## Calculated values of effective electron mass, minimum direct gap, bulk modulus and Young's modulus for crystals that contain bromine

The following table contains the calculated effective electron mass, minimum direct gap, bulk modulus and Young's modulus for 18 crystals that contain bromine. All values were obtained with PBEsol in SIESTA.

```
crystal             structure  electron mass (mₑ)  minimum direct gap (eV)  bulk modulus (GPa)  Young's modulus (GPa)
CsKBr2                  P-3m1               0.369                     4.40               14.63                   14.7
CsBr                CsCl type               0.292                     4.52               18.07                   26.7
Cs2Pb2I3Br3              Cmmm               0.160                     1.35               18.49                   19.5
KBr                 CsCl type               0.323                     4.33               20.54                   28.1
KPbBr3       cubic perovskite               0.187                     1.46               22.87                   21.3
Na4LiBr5               I4/mmm               0.318                     4.22               22.88                   32.8
RbPbBr3      cubic perovskite               0.187                     1.47               23.01                   22.3
LiPbBr3      cubic perovskite               0.183                     1.43               23.35                   18.8
TlPbBr3      cubic perovskite               0.180                     1.40               24.25                   18.9
TlBr                CsCl type               0.177                     1.62               29.41                   33.8
La2I3Br3                  P-6               1.791                     2.54               29.65                   39.2
Ba2PBr                   R-3m               0.448                     1.38               32.33                   44.0
Li4BrCl3                 R-3m               0.400                     5.14               32.69                   57.6
RbAg3IBrCl2            P4/mmm               0.232                     2.08               34.24                   24.8
Ca2PBr                   R-3m               0.470                     1.82               37.87                   58.3
Sr2H2BrCl                P4mm               0.561                     3.93               40.97                   60.0
Li4BrN                   R-3m               0.398                     1.84               41.46                   71.2
La2Br3F3                  P-6               1.323                     3.52               59.28                   40.8
```

When the crystals were compared pairwise, the one with the higher bulk modulus usually also had the higher Young's modulus. For LiPbBr3 and CsBr, the relation was reversed: LiPbBr3 had the higher bulk modulus (23.35 GPa, compared with 18.07 GPa), yet its Young's modulus (18.8 GPa) was lower than that of CsBr (26.7 GPa). An additional deviation was observed between TlPbBr3 and KBr. Compared with KBr, TlPbBr3 showed a higher bulk modulus (24.25 GPa against 20.54 GPa), while its Young's modulus was lower (18.9 GPa against 28.1 GPa). A mean bulk modulus of 17.06 GPa was found for the 3 crystals that contain caesium, against 31.65 GPa for the others.